# Calculated band gap, minimum optical phonon frequency, density and volume per atom of crystals of space group P3_121

Listed below are the band gap, minimum optical phonon frequency, density and volume per atom of 7 crystals of space group P3_121, as calculated with PBE using VASP.

```
crystal  band gap (eV)  min. optical phonon at Γ (cm⁻¹)  density (g/cm³)  volume per atom (Å³)
Te                 0.2                            82.00            6.044                35.059
BSbO4              2.2                            54.12            4.484                12.132
BeBr2              5.0                            30.41            3.492                26.760
SiO2               5.7                           115.43            2.476                13.430
BeH2               5.8                           236.39            0.786                 7.766
BeCl2              6.5                            50.73            2.029                21.804
BeF2               8.3                            85.48            2.193                11.867
```

With 8.3 eV, BeF2 has the largest band gap of all crystals in the table, whereas the band gap of Te is smallest, at 0.2 eV. Where the band gap is larger, the density is mostly lower. This trend is not followed by BeF2 and BeH2. For BeF2, the band gap is 8.3 eV and the density is 2.193 g/cm³, while for BeH2 they are 5.8 eV and 0.786 g/cm³. Thus the band gap of BeF2 is larger, but its density is higher.

Band gaps from PBE tend to be smaller than measured band gaps. PBE usually gives volumes slightly larger than measured, and hence densities that are slightly too low.